The table lists the elastic constant C13, lattice parameter a and maximum zone-centre phonon frequency without LO shift of 10 crystals of space group P3m1 that contain carbon, calculated with PET-OMat-S in UPET. Calculations of this kind do not show whether all of these crystals can be made, and some of them exist only on paper.

```
crystal,C13 (GPa),a (Å),"max. phonon at Γ, no LO shift (cm⁻¹)"
Si2Sn3C3,15.8,3.34,972.04
TiWC2,92.9,3.55,717.94
Si5Pb3C4,29.9,3.43,848.41
Si5Sn3C4,46.6,3.35,797.19
WMoC,198.6,3.07,616.10
V3Al2WC2,109.7,2.94,672.53
Hf2TiCN2,140.0,3.19,616.40
NbW2C2N,160.7,2.95,719.59
HfVWC3,179.3,3.13,660.21
Si5Ge3C4,32.9,3.16,818.95
```

With 972.04 cm⁻¹, Si2Sn3C3 has the highest maximum zone-centre phonon frequency without LO shift of all entries, whereas the maximum zone-centre phonon frequency without LO shift of WMoC, 616.10 cm⁻¹, is the lowest. Elastic constant C13 and maximum zone-centre phonon frequency without LO shift are negatively correlated in this set: crystals whose elastic constant C13 is higher mostly have a lower maximum zone-centre phonon frequency without LO shift. The trend does not hold for NbW2C2N and V3Al2WC2. Although the elastic constant C13 of NbW2C2N, 160.7 GPa, is higher than that of V3Al2WC2, 109.7 GPa, the maximum zone-centre phonon frequency without LO shift of NbW2C2N (719.59 cm⁻¹) is higher than that of V3Al2WC2 (672.53 cm⁻¹). Along the series Si5Ge3C4 818.95 cm⁻¹, Si5Sn3C4 797.19 cm⁻¹, Si5Pb3C4 848.41 cm⁻¹, which descends one group of the periodic table, the maximum zone-centre phonon frequency without LO shift shows no steady trend. Among the entries, 4 crystals contain silicon. Their mean maximum zone-centre phonon frequency without LO shift is 859.15 cm⁻¹, against 667.13 cm⁻¹ for the rest of the table.